Table of surface energy, ionisation energy, band gap and electron affinity for films that contain zinc

Each of the 12 films that contain zinc in the table was calculated with PBEsol in GPAW 26.7.0, and the columns give the resulting surface energy, ionisation energy, band gap and electron affinity.

| crystal | crystal structure | film | surface energy (J/m²) | ionisation energy (eV) | band gap (eV) | electron affinity (eV) |
|---|---|---|---|---|---|---|
| Zn4Te2SeS(11-20) | P3m1 | 4.1 Å | 0.247 | 5.822 | 2.828 | 2.994 |
| K4ZnP2(11-20) | R-3m | 5.6 Å | 0.260 | 2.040 | 0.603 | 1.437 |
| K4ZnAs2(11-20) | R-3m | 11.4 Å | 0.301 | 2.836 | 0.540 | 2.296 |
| Zn3HgS4(010) | Cm | 3.9 Å | 0.318 | 6.179 | 2.551 | 3.628 |
| ZnCd2SeS2(100) | I-4m2 | 4.1 Å | 0.344 | 5.640 | 1.946 | 3.694 |
| ZnBeTeS(010) | Cm | 7.7 Å | 0.353 | 5.733 | 2.267 | 3.466 |
| Zn3BeSeS3(11-20) | P3m1 | 5.6 Å | 0.445 | 6.120 | 2.621 | 3.499 |
| ZnP2(001) | P4_32_12 | 4.6 Å | 0.617 | 5.062 | 1.480 | 3.582 |
| BaZn2P2(101) | I4/mmm | 7.6 Å | 0.728 | 4.608 | 0.659 | 3.948 |
| Zn2GeO4(110) | I-42d | 5.0 Å | 0.807 | 7.910 | 2.446 | 5.464 |
| ZnSnO3(001) | C2/m | 7.5 Å | 0.937 | 7.752 | 1.798 | 5.955 |
| ZnO(110) | zinc blende | 6.5 Å | 1.043 | 6.026 | 1.337 | 4.688 |

Of all entries, Zn4Te2SeS(11-20) has the largest band gap, 2.828 eV, and K4ZnAs2(11-20) the smallest, 0.540 eV. As a tendency, the ionisation energy grows with the band gap across these crystals. Zn4Te2SeS(11-20) has a larger band gap than ZnSnO3(001) (2.828 eV against 1.798 eV), yet its ionisation energy is lower: 5.822 eV against 7.752 eV. ZnCd2SeS2(100) and ZnO(110) also break the tendency: ZnCd2SeS2(100) has the larger band gap, 1.946 eV compared with 1.337 eV, while its ionisation energy of 5.640 eV is lower than the 6.026 eV of ZnO(110).